**Minimum optical phonon frequency, mean nearest-neighbour distance and formation energy across crystals that contain silver**

This page collects 12 crystals that contain silver together with their minimum optical phonon frequency, mean nearest-neighbour distance and formation energy, which we calculated with PBE using VASP. Unlike the other columns, the mean atomic mass comes straight from the formula rather than from the calculations.

```
crystal       structure  min. optical phonon at Γ (cm⁻¹)  mean nearest-neighbour distance (Å)  mean atomic mass (u)  formation energy (eV/atom)
TaNbAg2O6        P4/mmm                          -170.35                                2.161                  58.6                      -1.921
CoAgO2             R-3m                           -51.55                                2.111                  49.7                      -0.675
TaAgN2             R-3m                            50.38                                2.107                  79.2                      -0.465
LiAg2SbI6          P4/m                           -58.48                                3.004                 110.6                      -0.325
TaAgIr2         Heusler                           128.34                                2.748                 168.3                      -0.163
ZrAg             P4/nmm                           120.70                                2.927                  99.5                      -0.132
Zr2Ag            I4/mmm                           112.51                                3.040                  96.8                      -0.115
AgAsS2             R-3m                           -46.01                                2.647                  61.7                      -0.033
Al2CuAg2           Immm                            73.50                                2.674                  66.7                      -0.032
Ag2AuSn         Heusler                            71.94                                2.945                 132.9                       0.001
NiCu2Ag           F-43m                           150.44                                2.578                  73.4                       0.164
MnAgSi     half-Heusler                           182.54                                2.602                  63.6                       0.372
```

As a rule of thumb for this table, a higher minimum optical phonon frequency goes along with a higher formation energy, though not in every case. One exception to this is TaAgIr2, which has a higher minimum optical phonon frequency than Ag2AuSn (128.34 cm⁻¹ against 71.94 cm⁻¹), yet its formation energy of -0.163 eV/atom is lower than the 0.001 eV/atom of Ag2AuSn. ZrAg and AgAsS2 also go against the tendency. The minimum optical phonon frequency of ZrAg is higher at 120.70 cm⁻¹, compared with -46.01 cm⁻¹ for AgAsS2, but its formation energy is lower, -0.132 eV/atom against -0.033 eV/atom. In the phonon table, frequencies are listed with a negative sign when they are imaginary, and any such entry means the structure is not stable in the form given here.